# Sheets that contain manganese and their band gap and net spin moment per atom

Calculations with VASP at the PBE level furnish the band gap and net spin moment per atom of the 7 sheets that contain manganese collected in the following table. The geometries used here are those obtained from an earlier relaxation with PBEsol.

| crystal | band gap (eV) | net moment per atom (μB) |
|---|---|---|
| Mn2SbPSe6 | 0.0 | 0.8 |
| MnGeP2Te6 | 0.0 | 0.1 |
| Mn2P2Te3S3 | 0.0 | 0.9 |
| MnFeBr4 | 0.0 | 1.5 |
| MnGeP2Se6 | 0.6 | 0.5 |
| MnGeP2S6 | 0.9 | 0.5 |
| MnBr2 | 1.4 | 1.7 |

The extremes of net spin moment per atom are found in MnBr2 (1.7 μB) and MnGeP2Te6 (0.1 μB). The band gap does not appear to follow the net spin moment per atom in any consistent way here. Those crystals that contain germanium, 3 in number, average 0.4 μB in net spin moment per atom, whereas the rest average 1.2 μB.